### Films with (11-20) faces that contain phosphorus: mean nearest-neighbour distance and surface energy

The table lists the mean nearest-neighbour distance and surface energy of 15 films with (11-20) faces that contain phosphorus, calculated with PET-OMat-S in UPET 0.3.1.

```
crystal             crystal structure    film  mean nearest-neighbour distance (Å)  surface energy (J/m²)
MgCd2AsP(11-20)                  P3m1   6.3 Å                               2.6279                  0.523
In3As2P(11-20)                   P3m1   4.3 Å                               2.5770                  0.394
In5AsP4(11-20)                    R3m   8.5 Å                               2.5679                  0.533
In2AsP(11-20)                     R3m   4.2 Å                               2.5525                  0.410
Mg3P2(11-20)                    P-3m1   8.3 Å                               2.5471                  0.811
TaP(11-20)                    WC type   6.6 Å                               2.4874                  2.346
HfTiSbP(11-20)                 P6_3mc   5.6 Å                               2.4833                  1.418
Ga2InAs2P(11-20)                 P3m1   8.2 Å                               2.4630                  0.472
Al5As4P(11-20)                    R3m   6.0 Å                               2.4270                  0.767
Al4SbAsP2(11-20)                  R3m  10.1 Å                               2.4134                  0.625
Al2Ga3As3P2(11-20)                R3m   8.0 Å                               2.4076                  0.653
Ga3AsP2(11-20)                   P3m1   5.8 Å                               2.3821                  0.692
Al3GaInP5(11-20)                  R3m   5.9 Å                               2.3727                  0.796
GaInBP3(11-20)                   P3m1   5.6 Å                               2.1819                  0.414
Al2PN(11-20)                     P3m1   3.5 Å                               1.9215                  0.346
```

The surface energy ranges from 0.346 J/m² for Al2PN(11-20) to 2.346 J/m² for TaP(11-20). No clear link between the surface energy and the mean nearest-neighbour distance appears in these data.